**Crystals that contain bismuth: volume per atom and formation energy**

We report the volume per atom and formation energy of 10 crystals that contain bismuth, calculated at the PBE level with ABINIT.

| crystal | volume per atom (Å³) | formation energy (eV/atom) |
|---|---|---|
| TiBiO3 (cubic perovskite) | 12.5 | -1.9421 |
| ScBiO3 (R3c) | 14.0 | -2.3230 |
| RbK2Bi (Heusler) | 42.9 | -0.3640 |
| KBi2 (cubic Laves) | 37.1 | -0.2963 |
| KBiO3 (R-3) | 18.0 | -1.1156 |
| NaTi2BiO6 (R3) | 12.1 | -2.3968 |
| Rb2KBi (F-43m) | 45.3 | -0.3389 |
| Rb3Bi (Fm-3m) | 47.8 | -0.3185 |
| KLi6BiO6 (R-3m) | 11.1 | -1.6666 |
| LiBiO2 (R-3m) | 13.8 | -1.2658 |

A higher formation energy mostly goes with a larger volume per atom, though not in every case. An exception is KBi2, whose formation energy of -0.2963 eV/atom exceeds that of Rb2KBi (-0.3389 eV/atom), yet whose volume per atom (37.1 Å³) is smaller than that of Rb2KBi (45.3 Å³). We find the lowest formation energy for NaTi2BiO6, -2.3968 eV/atom, and the highest for KBi2, -0.2963 eV/atom.